## A table of minimum optical phonon frequency, minimum direct gap, maximum zone-centre phonon frequency without LO shift and formation energy for crystals that contain scandium

This table covers 19 crystals that contain scandium. The minimum optical phonon frequency, minimum direct gap, maximum zone-centre phonon frequency without LO shift and formation energy shown for each were computed with PBEsol, and the runs were done in VASP.

| crystal | structure | min. optical phonon at Γ (cm⁻¹) | minimum direct gap (eV) | max. phonon at Γ, no LO shift (cm⁻¹) | formation energy (eV/atom) |
|---|---|---|---|---|---|
| Sc3AlInN5 | I4mm | -77.44 | 0.3 | 764.3 | -1.40 |
| RbScSeO | Pmm2 | 65.43 | 0.6 | 459.3 | -1.94 |
| ScTlSe2 | R-3m | 48.37 | 0.9 | 264.4 | -1.24 |
| ScInCu2O4 | R-3m | 44.45 | 1.1 | 730.5 | -1.81 |
| LiScTe2 | R-3m | 93.26 | 1.1 | 264.4 | -1.19 |
| ScInS2 | R-3m | 51.48 | 1.1 | 315.4 | -1.34 |
| ScGaAg2S4 | I-42m | 43.16 | 1.3 | 342.7 | -0.79 |
| ScInAg2O4 | P-3m1 | 32.99 | 1.5 | 658.9 | -1.72 |
| Sc2GaInN4 | C2/m | 114.02 | 1.8 | 622.4 | -1.00 |
| ScGaIn2O6 | P-6m2 | 76.83 | 2.0 | 644.9 | -2.20 |
| ScAl2GaN4 | R3m | 130.89 | 2.2 | 746.3 | -1.21 |
| ScAlGa2N4 | P-4m2 | 127.14 | 2.5 | 744.0 | -1.06 |
| ScGaBi2O6 | R-3 | 99.55 | 2.7 | 666.3 | -2.02 |
| Sc3Zn2GaO8 | R-3m | 103.95 | 2.9 | 637.7 | -2.70 |
| ScBiO3 | R3c | 80.22 | 3.1 | 649.2 | -2.46 |
| ScAl5N6 | R3 | 181.90 | 3.9 | 742.3 | -1.53 |
| ScTaO4 | P2/c | 113.90 | 4.1 | 818.4 | -3.29 |
| Sc2O3 | R-3 | 191.90 | 4.1 | 647.1 | -3.58 |
| Cs2NaScF6 | Fm-3m | 74.37 | 7.0 | 480.6 | -3.34 |

Of all the crystals listed, Cs2NaScF6 has the largest minimum direct gap (7.0 eV) and Sc3AlInN5 the smallest (0.3 eV). As a rule, the minimum optical phonon frequency is higher where the minimum direct gap is larger, with some exceptions.

One exception is Cs2NaScF6, with a minimum direct gap of 7.0 eV and a minimum optical phonon frequency of 74.37 cm⁻¹, compared with ScAl2GaN4, with a minimum direct gap of 2.2 eV and a minimum optical phonon frequency of 130.89 cm⁻¹. Its minimum direct gap is larger, but its minimum optical phonon frequency is lower. Taking only the 6 crystals that contain indium, the mean minimum direct gap is 1.3 eV. The remaining crystals average 2.8 eV. The table lists imaginary phonon frequencies as negative numbers. A structure with any of these is not stable in the form shown.